## Calculated minimum direct gaps across crystals that contain sulfur

Using revPBE in GPAW 26.7.0, we calculated the minimum direct gaps of 8 crystals that contain sulfur, and the results are listed below. The geometries come from an earlier relaxation with rev-vdW-DF2. Mean atomic mass needs no calculation of the crystal. It is fixed by the formula.

| crystal | mean atomic mass (u) | minimum direct gap (eV) |
|---|---|---|
| ScGe2SbS5 (P3m1) | 52.48 | 0.85 |
| Ge8Se7S (Pm) | 72.87 | 0.74 |
| Sn8Se7S (Pm) | 95.91 | 0.72 |
| GeS (Pnma) | 52.34 | 1.19 |
| HfPtS4 (P2/m) | 83.64 | 0.96 |
| Pb8Se7S (Pmmm) | 140.15 | 0.35 |
| Ge2SeS (P2_1/m) | 64.07 | 1.13 |
| Sc2Ge2S5 (P-3m1) | 43.94 | 0.95 |

On the whole, mean atomic mass and minimum direct gap pull in opposite directions here: where the mean atomic mass is higher, the minimum direct gap is usually smaller. Exceptions exist. Take HfPtS4: its mean atomic mass, 83.64 u, is higher than that of ScGe2SbS5, 52.48 u. Yet its minimum direct gap, 0.96 eV, is larger than that of ScGe2SbS5, 0.85 eV. Of the crystals listed, 5 contain germanium. Their mean minimum direct gap is 0.97 eV, while the others have a mean of 0.68 eV. ScGe2SbS5 and GeS have nearly the same mean atomic mass (52.48 u and 52.34 u), but their minimum direct gap differs clearly: 0.85 eV against 1.19 eV. The table spans minimum direct gap values from 0.35 eV for Pb8Se7S up to 1.19 eV for GeS.